This table gives calculated bulk modulus and density for 12 crystals of three elements. All values come from PET-OMAD-S calculations that we run in UPET.

```
crystal   structure  bulk modulus (GPa)  density (g/cm³)
CaFe2As2     I4/mmm                  96              6.3
Na2Ag4S3       C2/m                  40              5.4
BeAlNi2     Heusler                 168              6.2
SrAgP      P6_3/mmc                  60              5.6
In2PBr       Pmn2_1                  28              5.4
ScAlSb2         R3m                  46              4.1
HfTa2C3        Immm                 283             14.1
YZnAu          I4mm                  86              9.9
Li4HI3        Pm-3m                  23              3.6
Ga3As2P       I-4m2                  68              5.0
MgZn3Se4      P-43m                  57              4.8
Mg3SbP         Cmme                  46              3.1
```

At 283 GPa, the bulk modulus of HfTa2C3 is the highest bulk modulus in the table. The lowest bulk modulus belongs to Li4HI3, with 23 GPa. As a rule, the table shows a higher bulk modulus for crystals whose density is higher. Na2Ag4S3 does not follow this trend. Its density is higher than that of MgZn3Se4 (5.4 g/cm³ against 4.8 g/cm³), but its bulk modulus is lower (40 GPa against 57 GPa).